The elastic constant C12, density and volume per atom of crystals of space group P4/mmm

The elastic constant C12, density and volume per atom of 7 crystals of space group P4/mmm are shown below. They were computed with VASP 6.6.1 at the PBE level.

```
crystal	C12 (GPa)	density (g/cm³)	volume per atom (Å³)
ZrNbN2	258	7.694	11.45
Ta3Al5	154	8.554	16.45
TaNb2AlW4	149	13.967	16.78
AlFe2Co3	140	7.546	11.57
YGaN2	56	6.019	12.87
Zr4CuHg	51	8.306	20.96
CsRbCl2	5	3.471	34.60
```

Among these crystals, the elastic constant C12 is highest for ZrNbN2 and lowest for CsRbCl2. The values are 258 GPa and 5 GPa. The table shows a tendency. The higher the elastic constant C12, the smaller the volume per atom, in most cases. Ta3Al5 and AlFe2Co3 are an exception. Ta3Al5 has the higher elastic constant C12 (154 GPa against 140 GPa). Yet its volume per atom is larger, at 16.45 Å³ against 11.57 Å³.